Calculations with PBE+D3(BJ) in GPAW provided the volume per atom, minimum direct gap and density of 9 crystals that contain mercury, which are presented in the following table. The mean atomic mass requires no calculation of the kind reported here, since it is fixed by the chemical formula.

\begin{tabular}{lrrrrr}
\hline
crystal & structure & volume per atom (Å³) & minimum direct gap (eV) & mean atomic mass (u) & density (g/cm³) \\
\hline
HgPbTeSe & R3m & 35.149 & 0.86 & 153.59 & 7.3 \\
CdHgI4 & P-4m2 & 40.359 & 1.51 & 136.77 & 5.6 \\
MgHgI4 & P2\_1/m & 39.839 & 1.67 & 122.08 & 5.1 \\
Zn2HgTe3 & P6\_3mc & 30.242 & 0.35 & 119.02 & 6.5 \\
CdHgBr4 & P-4m2 & 33.132 & 1.76 & 105.44 & 5.3 \\
CdHgS2 & Pmn2\_1 & 25.501 & 0.35 & 94.28 & 6.1 \\
BeHg2SeS2 & I-4m2 & 22.299 & 0.16 & 92.21 & 6.9 \\
CdHgCl4 & C2/m & 25.419 & 2.65 & 75.80 & 5.0 \\
BaHgCl2F2 & R-3m & 25.669 & 2.31 & 74.47 & 4.8 \\
\hline
\end{tabular}

In the majority of cases, the crystals of larger minimum direct gap are those of lower density. One departure from the trend concerns HgPbTeSe and Zn2HgTe3. With 0.86 eV against 0.35 eV, HgPbTeSe has the larger minimum direct gap, but its density (7.3 g/cm³) is higher than that of Zn2HgTe3 (6.5 g/cm³). Among the crystals in the table, HgPbTeSe has the highest density, at 7.3 g/cm³, and BaHgCl2F2 has the lowest density, at 4.8 g/cm³.